Using GPAW with PBEsol, the volume per atom, effective electron mass and density of 17 crystals that contain selenium were calculated, and they are listed in the following table. The mean atomic mass was not calculated with the method above. It follows from the chemical formula.

```
crystal      structure  mean atomic mass (u)  volume per atom (Å³)  electron mass (mₑ)  density (g/cm³)
CdSe2             Pa-3                  90.1                 23.94               0.379             6.25
Li2TaNbSe6          R3                  76.2                 21.46               0.352             5.89
Cd2TeSe          P-4m2                 107.8                 30.85               0.046             5.81
ZnCd3Te2Se2         Pm                 102.0                 29.33               0.060             5.77
LiScCo4Se8       F-43m                  65.7                 18.93               0.477             5.76
Zn6Te5Se          P3m1                  92.4                 26.87               0.104             5.71
GaInSeS         Pmn2_1                  73.9                 22.57               0.211             5.44
Cd4TeSeS2          I-4                  90.0                 27.53               0.075             5.43
Sc2GaInSe6          R3                  74.8                 23.54               0.433             5.28
BeSe         NiAs type                  44.0                 14.52               0.405             5.03
Cd8SeS7           P3m1                  75.2                 25.01               0.102             4.99
Sn2SeS3           Imm2                  68.8                 23.87               0.367             4.78
Mg2GaAgSe4      Pmn2_1                  67.8                 25.35               0.137             4.44
Mg3CdSe2S2        Cmm2                  50.9                 24.74               0.192             3.42
K3NaSe2O6          P-3                  32.9                 17.07               1.356             3.20
Na2MgSe2          Ibam                  45.6                 25.14               0.208             3.02
Na2Se            Pn-3m                  41.7                 40.27               0.294             1.72
```

Crystals with a larger volume per atom mostly have a smaller effective electron mass. An exception is Na2Se, whose volume per atom of 40.27 Å³ is larger than that of Cd8SeS7 (25.01 Å³), while its effective electron mass, 0.294 mₑ, is larger than that of Cd8SeS7, 0.102 mₑ.

CdSe2 and GaInSeS form another exception: CdSe2 has the larger volume per atom (23.94 Å³ against 22.57 Å³), but its effective electron mass of 0.379 mₑ is larger than the 0.211 mₑ of GaInSeS. Among these crystals, the effective electron mass is largest for K3NaSe2O6 (1.356 mₑ) and smallest for Cd2TeSe (0.046 mₑ).